### Table of density, volume per atom and formation energy for crystals of space group Pmmm that contain tin

This table gives calculated values of the density, volume per atom and formation energy for 9 crystals of space group Pmmm that contain tin. All values come from PBEsol calculations run in SIESTA.

\begin{tabular}{lrrr}
\hline
crystal & density (g/cm³) & volume per atom (Å³) & formation energy (eV/atom) \\
\hline
NiCuPdSn & 10.3 & 14.06 & -0.2090 \\
Hf3SnO8 & 10.0 & 10.82 & -3.1045 \\
HfSnO4 & 8.0 & 12.44 & -2.6425 \\
ZrHf2SnO8 & 7.7 & 12.52 & -3.1109 \\
GeSn3O8 & 6.5 & 11.88 & -1.5908 \\
MgZnCdSnO4 & 6.4 & 12.48 & -1.4584 \\
LiLaSnP2 & 5.2 & 20.82 & -0.7922 \\
Mg3SnTe2Se2 & 5.0 & 25.24 & -0.8365 \\
CaMgSnPBr3 & 4.0 & 26.99 & -1.3083 \\
\hline
\end{tabular}

With -0.2090 eV/atom, the formation energy of NiCuPdSn is the highest in this table. The formation energy of ZrHf2SnO8, -3.1109 eV/atom, is the lowest. In most cases, the crystals whose volume per atom is larger are also those whose formation energy is higher. Not every pair fits. Take ZrHf2SnO8 (volume per atom 12.52 Å³, formation energy -3.1109 eV/atom) and GeSn3O8 (volume per atom 11.88 Å³, formation energy -1.5908 eV/atom): ZrHf2SnO8 has the larger volume per atom, yet its formation energy is lower. ZrHf2SnO8 and MgZnCdSnO4 have nearly the same volume per atom (12.52 Å³ and 12.48 Å³), but their formation energy differs clearly: -3.1109 eV/atom against -1.4584 eV/atom.